The table lists the band gap and effective electron mass of 10 crystals that contain sulfur. The values were calculated with LDA in CP2K. Before the calculations, all structures were relaxed with PBEsol.

| crystal | band gap (eV) | electron mass (mₑ) |
|---|---|---|
| Sc2SeSO (P6_3mc) | 0.31 | 0.4 |
| Zn6Cd2TeSeS6 (Pm) | 0.44 | 0.1 |
| ZrS2 (P2_1/c) | 0.44 | 0.5 |
| Cu4BiSb3S8 (Pm) | 0.46 | 0.6 |
| MgZnCdS3 (P3m1) | 0.49 | 0.2 |
| MnS (R-3m) | 0.54 | 0.7 |
| FeAsS (P2_1/c) | 0.75 | 2.7 |
| Al2CS (R3m) | 0.82 | 0.3 |
| Zn6Te3Se2S (Pm) | 0.83 | 0.1 |
| Ge2SeS3 (P1) | 1.80 | 1.0 |

The 3 crystals that contain zinc have a mean effective electron mass of 0.1 mₑ. The others have a mean of 0.9 mₑ. In this table, the band gap and the effective electron mass show no clear relation.